The maximum atomic spin moment and minimum direct gap of crystals of space group R-3c

Here the calculated maximum atomic spin moment and minimum direct gap are shown for 6 crystals of space group R-3c. The values come from r2SCAN+rVV10 calculations carried out in VASP. The calculations start from structures that were relaxed earlier with r2SCAN.

| crystal | max. spin moment of an atom (μB) | minimum direct gap (eV) |
|---|---|---|
| MnCO3 | 4.561 | 3.4 |
| Cr2O3 | 2.793 | 2.5 |
| LaCrO3 | 2.741 | 2.4 |
| FeBO3 | 4.109 | 1.7 |
| LaCrS3 | 2.944 | 0.8 |
| LaCrSe3 | 3.107 | 0.3 |

- The values in the table do not show any clear tendency linking the maximum atomic spin moment with the minimum direct gap.
- Among the crystals, 3 contain lanthanum. Their mean maximum atomic spin moment is 2.931 μB, compared with 3.821 μB for the remaining ones.
- Of the crystals in the table, MnCO3 has the largest maximum atomic spin moment, at 4.561 μB, and LaCrO3 has the smallest, at 2.741 μB.
- In the series LaCrO3 2.741 μB, LaCrS3 2.944 μB, LaCrSe3 3.107 μB, only one element changes, moving down a group of the periodic table, and the maximum atomic spin moment rises at each step.